**Point defects in crystals that contain tungsten: distance to the site's neighbours and density of states near the Fermi level**

The table below lists 11 point defects in crystals that contain tungsten with their distance to the site's neighbours and density of states near the Fermi level, all calculated with PBEsol in GPAW.

```json
[
  {"crystal": "Ti3Al11W2", "crystal structure": "P4mm", "defect": "9.09% Sn", "mean distance to neighbours (Å)": 2.866, "DOS within 0.4 eV of the Fermi level (states/eV per atom)": 0.47},
  {"crystal": "TiWGe2", "crystal structure": "Pmm2", "defect": "12.5% Ga", "mean distance to neighbours (Å)": 2.801, "DOS within 0.4 eV of the Fermi level (states/eV per atom)": 0.50},
  {"crystal": "Pt2WMo", "crystal structure": "Pmm2", "defect": "25% Au", "mean distance to neighbours (Å)": 2.791, "DOS within 0.4 eV of the Fermi level (states/eV per atom)": 0.67},
  {"crystal": "W2Si3Ge", "crystal structure": "Amm2", "defect": "16.7% Bi", "mean distance to neighbours (Å)": 2.753, "DOS within 0.4 eV of the Fermi level (states/eV per atom)": 0.18},
  {"crystal": "WTe2", "crystal structure": "–", "defect": "4.17% Br, sheet", "mean distance to neighbours (Å)": 2.740, "DOS within 0.4 eV of the Fermi level (states/eV per atom)": 0.22},
  {"crystal": "Al5CuWMo", "crystal structure": "P4/mmm", "defect": "Co-doped, cell of 32 atoms", "mean distance to neighbours (Å)": 2.737, "DOS within 0.4 eV of the Fermi level (states/eV per atom)": 0.23},
  {"crystal": "WSi2", "crystal structure": "I4/mmm", "defect": "25% Sn, +2% biaxial strain in the (001) plane", "mean distance to neighbours (Å)": 2.725, "DOS within 0.4 eV of the Fermi level (states/eV per atom)": 0.18},
  {"crystal": "WP", "crystal structure": "WC type", "defect": "12.5% S", "mean distance to neighbours (Å)": 2.448, "DOS within 0.4 eV of the Fermi level (states/eV per atom)": 0.39},
  {"crystal": "W3Mo5N8", "crystal structure": "P-6m2", "defect": "12.5% P", "mean distance to neighbours (Å)": 2.442, "DOS within 0.4 eV of the Fermi level (states/eV per atom)": 0.42},
  {"crystal": "AlWN2", "crystal structure": "P3m1", "defect": "25% Co", "mean distance to neighbours (Å)": 1.852, "DOS within 0.4 eV of the Fermi level (states/eV per atom)": 0.49},
  {"crystal": "WB2", "crystal structure": "P6_3/mmc", "defect": "12.5% C", "mean distance to neighbours (Å)": 1.691, "DOS within 0.4 eV of the Fermi level (states/eV per atom)": 0.39}
]
```

Sorting by distance to the site's neighbours does not put the density of states near the Fermi level in any recognizable order. Ti3Al11W2 with 9.09% Sn has the largest distance to the site's neighbours in the table at 2.866 Å, and WB2 with 12.5% C the smallest distance to the site's neighbours at 1.691 Å. A close match in distance to the site's neighbours does not mean a close density of states near the Fermi level. Pt2WMo with 25% Au and W2Si3Ge with 16.7% Bi have 2.791 Å and 2.753 Å, but 0.67 states/eV per atom and 0.18 states/eV per atom.